Calculated volume per atom and density for crystals of two elements

The table lists the volume per atom and density of 8 crystals of two elements, as calculated with PET-OMat-S in UPET. Values of the mean atomic mass derive from the formula rather than from the calculations.

```
crystal	structure	volume per atom (Å³)	density (g/cm³)	mean atomic mass (u)
Ni3Cu	R-3m	10.98	9.058	60
TiTa2	P-3m1	17.88	12.684	137
VAl3	I4/mmm	14.72	3.721	33
Si3Ge	Pmn2_1	21.13	3.082	39
Nb2Se3	P2_1/m	20.85	6.732	85
Ni3Pt5	Cmm2	14.01	17.063	144
KNa	CsCl type	54.09	0.953	31
FeMo	P4/nmm	13.69	9.207	76
```

Where the volume per atom is larger, the density is usually lower. TiTa2 does not follow this tendency. Compared with Ni3Cu, it has the larger volume per atom (17.88 Å³ against 10.98 Å³), but the higher density (12.684 g/cm³ against 9.058 g/cm³). The higher density of TiTa2 despite its larger volume per atom follows from the mean atomic mass, which is 137 u for TiTa2 and only 60 u for Ni3Cu. The heavier atoms more than make up for the extra volume.